Calculations with PBE in VASP were carried out for 14 crystals of space group Pm, and the resulting minimum direct gap and mean nearest-neighbour distance are tabulated below. The mean atomic mass is included for reference. It is fixed by the formula and does not come from the calculations.

| crystal | mean atomic mass (u) | minimum direct gap (eV) | mean nearest-neighbour distance (Å) |
|---|---|---|---|
| Ga2InBN4 | 40 | 1.22 | 1.80 |
| Sc2GaBN4 | 28 | 1.86 | 1.80 |
| Ge2SnN4 | 46 | 0.86 | 1.89 |
| Hf3Ge3N8 | 62 | 1.25 | 1.92 |
| MgZn3O4 | 36 | 1.25 | 1.99 |
| Ca2ZnCdO4 | 40 | 1.62 | 2.12 |
| LaYSc2O6 | 41 | 3.49 | 2.13 |
| Al3GaAs2P2 | 45 | 1.50 | 2.41 |
| AlGa3In4As2P6 | 64 | 0.16 | 2.46 |
| AlInAsP | 62 | 0.91 | 2.46 |
| Ga2In4AsP5 | 69 | 0.32 | 2.48 |
| Cd3HgS4 | 83 | 0.62 | 2.57 |
| KLaAl2As2 | 64 | 0.25 | 2.78 |
| Mg3CdHg2Te6 | 113 | 0.42 | 2.83 |

Crystals with a larger mean nearest-neighbour distance are generally found to have a higher mean atomic mass as well, although the trend is not followed in every case. The trend does not hold for Ca2ZnCdO4 and Ge2SnN4: although Ca2ZnCdO4 has the larger mean nearest-neighbour distance of the two (2.12 Å against 1.89 Å), its mean atomic mass of 40 u is lower than the 46 u of Ge2SnN4.

Whether all of these crystals can actually be made is not shown by calculations of this kind, and some exist only on paper.